For 8 crystals that contain platinum, we calculated the density and mean nearest-neighbour distance with PBEsol, using the unnamed plane-wave code, and gathered the results in the table.

\begin{tabular}{lrrr}
\hline
crystal & structure & density (g/cm³) & mean nearest-neighbour distance (Å) \\
\hline
Pt2Bi3 & P6\_3/mmc & 13.8 & 2.8313 \\
Pd2Pt & Cmcm & 15.4 & 2.7352 \\
CuPtTe2 & P4/mmm & 10.5 & 2.7313 \\
ThPt2Ge2 & P4/nmm & 13.6 & 2.6300 \\
MnNi2PtMo4 & P4/mmm & 11.7 & 2.6021 \\
Al2Cu3Pt3 & R-3m & 12.9 & 2.5278 \\
Sc2Pt3Si2 & Pbam & 11.0 & 2.5154 \\
Al10Ni3PtRh & Pm & 5.2 & 2.4514 \\
\hline
\end{tabular}

Crystals with a higher density tend to have a larger mean nearest-neighbour distance as well, though not in every case. The trend does not hold for Al2Cu3Pt3 and CuPtTe2. With 12.9 g/cm³ against 10.5 g/cm³, Al2Cu3Pt3 is the one whose density is higher, but its mean nearest-neighbour distance is smaller (2.5278 Å against 2.7313 Å). Of all the crystals here, Pt2Bi3 has the largest mean nearest-neighbour distance (2.8313 Å) and Al10Ni3PtRh the smallest (2.4514 Å).